# Table of bulk modulus, minimum direct gap and elastic constant C11 for crystals that contain sulfur

The table below lists 13 crystals that contain sulfur with their bulk modulus, minimum direct gap and elastic constant C11, all calculated with PBEsol in the unnamed plane-wave code.

```
crystal      structure  bulk modulus (GPa)  minimum direct gap (eV)  C11 (GPa)
GaCu2BS4         I-42m              105.94                     0.67        147
GaAg2BS4           I-4               85.86                     1.71        115
Mg5ZnS6         P4/mmm               80.70                     1.78        153
In2S3             R-3c               80.13                     0.68        127
Sr2Cu2SeSF2       P4mm               71.27                     1.46        139
Zn2Hg2SeS3        P3m1               64.05                     0.19         90
Cd5Se2S3         I-4m2               57.50                     0.72         86
Pb2SeS            R-3m               56.70                     0.18         97
Mg6Se5S           P3m1               48.87                     2.61         71
Ga2CdS4            I-4               40.73                     2.16         59
K3NaS2O8         P-3m1               34.45                     5.57         65
GaAgSnS4           I-4               33.80                     1.35         47
BeSO4              I-4               31.93                     7.17         81
```

GaAgSnS4 sits at the low end with an elastic constant C11 of 47 GPa, and Mg5ZnS6 at the high end with 153 GPa. There is a tendency for the elastic constant C11 to be higher where the bulk modulus is higher. Ga2CdS4 and BeSO4 go against this: the bulk modulus of Ga2CdS4 is higher (40.73 GPa against 31.93 GPa), yet its elastic constant C11 is lower (59 GPa against 81 GPa).